### Lattice parameter a and density across crystals of space group P4/nmm that contain silicon

We calculate the lattice parameter a and density of 9 crystals of space group P4/nmm that contain silicon with LDA, running VASP, and collect the results in this table. The calculations do not produce the mean atomic mass. We compute it from the formula. Volumes from LDA usually come out slightly smaller than measured, which makes the densities slightly too high.

```
crystal,mean atomic mass (u),a (Å),density (g/cm³)
TaSiSb,110.3,3.62,10.368
TaSiAs,94.7,3.46,10.057
TaSiP,80.0,3.39,9.064
ZrVSi,56.8,3.62,6.029
CoNiSi4,38.3,3.74,5.104
NaCdSi,54.5,4.21,4.188
NaSiSn,56.6,4.74,3.703
LiBe2SiGe,25.1,3.68,3.090
NaAlSi,26.0,4.07,2.174
```

The lattice parameter a ranges from 3.39 Å for TaSiP to 4.74 Å for NaSiSn. The lattice parameter a and the density tend to move in opposite directions: a larger lattice parameter a usually comes with a lower density. TaSiSb and TaSiP run against this tendency: TaSiSb has the larger lattice parameter a (3.62 Å against 3.39 Å), yet its density is higher (10.368 g/cm³ against 9.064 g/cm³). Averaged over the 3 crystals that contain sodium, the lattice parameter a comes to 4.34 Å. The other crystals give a mean of 3.58 Å. The lattice parameter a rises steadily as one element moves down its group: TaSiP 3.39 Å, TaSiAs 3.46 Å, TaSiSb 3.62 Å.